**Table of maximum gap near the Fermi level and maximum atomic spin moment for point defects in crystals that contain oxygen**

We ran PW91 calculations in GPAW for 8 point defects in crystals that contain oxygen, and the table gives their maximum gap near the Fermi level and maximum atomic spin moment. The crystal structures had been relaxed with PBEsol before these calculations.

```
crystal,crystal structure,defect,max. gap near the Fermi level (eV),max. spin moment of an atom (μB)
ZnSnO3,C2/m,16.7% N,0.205,0.3
MgPbO3,R3c,25% Ag,0.755,0.4
ZnGa2O4,spinel,"Au-doped, cell of 28 atoms",0.774,0.5
KLaO2,R-3m,"Cr-doped, cell of 28 atoms",2.021,2.7
Li2TaNbO6,R3,"Nb vacancy, cell of 39 atoms",2.137,0.6
Si2SnO6,C2,"Sn vacancy, cell of 35 atoms",2.285,0.5
Si3GeO8,C2,"Si vacancy (site 1 of 2), cell of 23 atoms",2.940,0.6
AlGa3O6,R3,"Ga vacancy (site 3 of 3), cell of 39 atoms",3.142,0.3
```

Sorting the crystals by maximum atomic spin moment leaves the maximum gaps near the Fermi level without a clear trend.